Calculations with PBEsol in the unnamed plane-wave code gave the volume per atom, density, density of states near the Fermi level and formation energy of 9 crystals that contain tellurium. The table shows the results.

```
crystal     structure  volume per atom (Å³)  density (g/cm³)  DOS within 0.2 eV of the Fermi level (states/eV per atom)  formation energy (eV/atom)
Co3TeO6            R3                10.464             6.35                                                        0.9                     -0.8043
Bi2TeO2        I4/mmm                19.883             9.65                                                        0.0                     -0.9482
ScZn2Te3H       P-6m2                19.884             6.68                                                        0.1                     -0.4756
HfGeTe         P4/nmm                20.728            10.11                                                        0.2                     -0.7425
GaAuTe2        I4/mcm                23.203             9.34                                                        0.6                      0.1074
Hg2TeS         P4/mmm                23.902             9.74                                                        0.5                     -0.0138
GaAgTe2        I4/mcm                24.808             7.24                                                        0.2                     -0.0246
HgPb2Te2Se     I4/mmm                30.468             8.62                                                        0.2                     -0.2420
ZnAu2SnTe4      I-42m                30.906             7.31                                                        0.2                     -0.1125
```

HfGeTe has the highest density in the table, 10.11 g/cm³. Co3TeO6 has the lowest, 6.35 g/cm³. Knowing the density of a crystal here says little about its volume per atom. The density of a crystal follows from two numbers. These are the mean atomic mass and the volume per atom. Dividing the first by the second and multiplying by 1.6605 gives g/cm³, for mass in u and volume in Å³.